Computed density and mean nearest-neighbour distance of crystals of space group P3m1

I ran PBEsol calculations in GPAW for 12 crystals of space group P3m1, and the table gives the resulting density and mean nearest-neighbour distance. For clarity, the mean atomic mass is derived from the formula and is not a calculated result.

| crystal | density (g/cm³) | mean atomic mass (u) | mean nearest-neighbour distance (Å) |
|---|---|---|---|
| Ti3Ta5C4 | 11.576 | 91 | 2.279 |
| Co4PtRu2Si2Ge2 | 9.745 | 76 | 2.379 |
| InSn | 7.494 | 117 | 3.262 |
| AuAsTe2 | 7.176 | 132 | 2.658 |
| ZnCdO2 | 6.313 | 52 | 2.013 |
| Ga3InSb4 | 5.625 | 101 | 2.670 |
| GaSb3As4 | 5.337 | 92 | 2.674 |
| ZnSnSe2 | 4.990 | 86 | 2.535 |
| TiC | 4.499 | 30 | 2.036 |
| MgCd2SeS2 | 4.345 | 65 | 2.503 |
| Si9Ge2C | 2.992 | 34 | 2.252 |
| Mg6SeS5 | 2.305 | 32 | 2.455 |

- The largest mean nearest-neighbour distance in the table belongs to InSn (3.262 Å), and the smallest to ZnCdO2 (2.013 Å).
- The mean atomic mass and the mean nearest-neighbour distance broadly rise together. Crystals with a higher mean atomic mass mostly also have a larger mean nearest-neighbour distance.
- Compare Ti3Ta5C4 with MgCd2SeS2. The mean atomic mass is 91 u for Ti3Ta5C4 and 65 u for MgCd2SeS2, so it is higher for Ti3Ta5C4, yet the mean nearest-neighbour distance of Ti3Ta5C4, 2.279 Å, is smaller than the 2.503 Å of MgCd2SeS2.